Listed here are 18 films with (101) faces that contain oxygen with their mean nearest-neighbour distance and surface energy. The values were calculated with MACE-MPA-0, using MACE 0.3.16.

| crystal | crystal structure | film | mean nearest-neighbour distance (Å) | surface energy (J/m²) |
|---|---|---|---|---|
| IrO2(101) | rutile | 5.2 Å | 1.9150 | 1.51 |
| ZrSO(101) | P4/nmm | 9.3 Å | 2.2868 | 1.15 |
| HfO2(101) | P4_2/nmc | 11.7 Å | 2.0741 | 1.01 |
| GeO2(101) | rutile | 4.8 Å | 1.7562 | 0.84 |
| Ba2YCu3O6(101) | P4/mmm | 11.1 Å | 2.0407 | 0.82 |
| WO3(101) | P4/ncc | 6.6 Å | 1.8204 | 0.80 |
| Zr4HfO10(101) | I4/m | 8.5 Å | 2.0534 | 0.78 |
| Ce2BiO2(101) | I4/mmm | 7.7 Å | 2.4593 | 0.73 |
| Sm2SbO2(101) | I4/mmm | 3.7 Å | 2.4011 | 0.70 |
| CaWO4(101) | I4_1/a | 9.5 Å | 1.9130 | 0.65 |
| ScVO4(101) | I4_1/a | 8.8 Å | 1.8047 | 0.62 |
| Ce2TeO2(101) | I4/mmm | 3.9 Å | 2.3724 | 0.62 |
| Cu2GeO4(101) | I-42m | 4.1 Å | 1.8010 | 0.44 |
| CuO(101) | P4_2/mmc | 5.1 Å | 1.8593 | 0.41 |
| Bi2TeO2(101) | I4/mmm | 11.5 Å | 2.4299 | 0.41 |
| AgO(101) | P4_2/mmc | 8.3 Å | 2.1048 | 0.40 |
| Bi2SeO2(101) | I4/mmm | 3.7 Å | 2.3203 | 0.33 |
| CO2(101) | P4_12_12 | 9.9 Å | 1.3122 | -0.27 |

The mean nearest-neighbour distance ranges from 1.3122 Å for CO2(101) to 2.4593 Å for Ce2BiO2(101). Across the table, the mean nearest-neighbour distance does not follow the surface energy in any evident way.